This table gives calculated values of the shear modulus, elastic constant C11 and density for 8 crystals that contain carbon. The calculations used MACE-MPA-0 and were carried out in MACE 0.3.16.

<table>
<tr><th>crystal</th><th>structure</th><th>shear modulus (GPa)</th><th>C11 (GPa)</th><th>density (g/cm³)</th></tr>
<tr><td>K2SrC2O6</td><td>R-3m</td><td>20</td><td>100.2</td><td>2.8</td></tr>
<tr><td>Mn2FeC6N6</td><td>P-31m</td><td>39</td><td>108.8</td><td>2.6</td></tr>
<tr><td>Si9SnC2</td><td>P3</td><td>35</td><td>119.2</td><td>3.1</td></tr>
<tr><td>HgPd3C</td><td>Pm-3m</td><td>33</td><td>184.4</td><td>12.1</td></tr>
<tr><td>Zr2HfSi3C6</td><td>P31m</td><td>40</td><td>233.0</td><td>5.4</td></tr>
<tr><td>VGaC2</td><td>P6_3mc</td><td>61</td><td>269.9</td><td>5.0</td></tr>
<tr><td>Fe4C</td><td>Pm-3m</td><td>104</td><td>404.4</td><td>7.3</td></tr>
<tr><td>NbV5C3N3</td><td>P3m1</td><td>104</td><td>442.8</td><td>6.4</td></tr>
</table>

A higher elastic constant C11 is, for the most part, accompanied by a higher density. One deviation concerns VGaC2 and HgPd3C. The elastic constant C11 is higher for VGaC2, at 269.9 GPa against 184.4 GPa, but the density of VGaC2, 5.0 g/cm³, is lower than that of HgPd3C, 12.1 g/cm³. Among the crystals in the table, HgPd3C has the highest density, at 12.1 g/cm³, and Mn2FeC6N6 has the lowest density, at 2.6 g/cm³. Computations of this nature leave open whether every one of these crystals can be produced, and a number of them remain theoretical.